Calculations with PBE in VASP 6.6.1 give the electron affinity, band gap and surface energy of the 16 films that contain sulfur collected in the table.

```json
[
  {"crystal": "Mg5Te2S3(100)", "crystal structure": "I-4m2", "film": "4.3 Å", "electron affinity (eV)": 3.069, "band gap (eV)": 1.810, "surface energy (J/m²)": 0.340},
  {"crystal": "SnPbSeS(11-20)", "crystal structure": "R3m", "film": "8.5 Å", "electron affinity (eV)": 3.451, "band gap (eV)": 1.058, "surface energy (J/m²)": 0.176},
  {"crystal": "Pb5SeS4(100)", "crystal structure": "Immm", "film": "8.6 Å", "electron affinity (eV)": 3.459, "band gap (eV)": 1.211, "surface energy (J/m²)": 0.219},
  {"crystal": "Mg6Te2SeS3(10-10)", "crystal structure": "P31m", "film": "19.2 Å", "electron affinity (eV)": 3.520, "band gap (eV)": 2.348, "surface energy (J/m²)": 0.279},
  {"crystal": "ZnS(110)", "crystal structure": "zinc blende", "film": "5.8 Å", "electron affinity (eV)": 3.602, "band gap (eV)": 2.431, "surface energy (J/m²)": 0.446},
  {"crystal": "PbSnS2(10-10)", "crystal structure": "R-3m", "film": "3.6 Å", "electron affinity (eV)": 3.841, "band gap (eV)": 0.493, "surface energy (J/m²)": 0.363},
  {"crystal": "InAgS2(11-20)", "crystal structure": "R-3m", "film": "7.6 Å", "electron affinity (eV)": 3.848, "band gap (eV)": 2.558, "surface energy (J/m²)": 0.101},
  {"crystal": "Zn5Se4S(11-20)", "crystal structure": "R3m", "film": "8.0 Å", "electron affinity (eV)": 3.853, "band gap (eV)": 1.942, "surface energy (J/m²)": 0.306},
  {"crystal": "ZnCd3Se2S2(010)", "crystal structure": "Cm", "film": "8.4 Å", "electron affinity (eV)": 4.249, "band gap (eV)": 1.593, "surface energy (J/m²)": 0.271},
  {"crystal": "MgZnCd2S2O2(110)", "crystal structure": "Amm2", "film": "8.7 Å", "electron affinity (eV)": 4.349, "band gap (eV)": 1.270, "surface energy (J/m²)": 0.654},
  {"crystal": "MgHgS2(11-20)", "crystal structure": "R3m", "film": "8.3 Å", "electron affinity (eV)": 4.409, "band gap (eV)": 1.708, "surface energy (J/m²)": 0.335},
  {"crystal": "ZnHg2SeS2(11-20)", "crystal structure": "P3m1", "film": "6.2 Å", "electron affinity (eV)": 4.519, "band gap (eV)": 1.161, "surface energy (J/m²)": 0.170},
  {"crystal": "ZnHg4S5(11-20)", "crystal structure": "R3m", "film": "6.2 Å", "electron affinity (eV)": 4.627, "band gap (eV)": 1.090, "surface energy (J/m²)": 0.202},
  {"crystal": "TiCu4S4(001)", "crystal structure": "I-42m", "film": "10.7 Å", "electron affinity (eV)": 4.650, "band gap (eV)": 0.913, "surface energy (J/m²)": 0.246},
  {"crystal": "HfTiS4(010)", "crystal structure": "Pc", "film": "11.9 Å", "electron affinity (eV)": 5.445, "band gap (eV)": 0.459, "surface energy (J/m²)": 0.341},
  {"crystal": "ScInS3(10-10)", "crystal structure": "P6_3/mmc", "film": "3.6 Å", "electron affinity (eV)": 5.499, "band gap (eV)": 0.732, "surface energy (J/m²)": 0.354}
]
```

The surface energy ranges from 0.101 J/m² for InAgS2(11-20) to 0.654 J/m² for MgZnCd2S2O2(110). The surface energy and the band gap of these crystals do not appear to be related in any clear way. Dividing the table into the 4 crystals that contain magnesium and those that do not gives mean surface energy values of 0.402 J/m² and 0.266 J/m² respectively.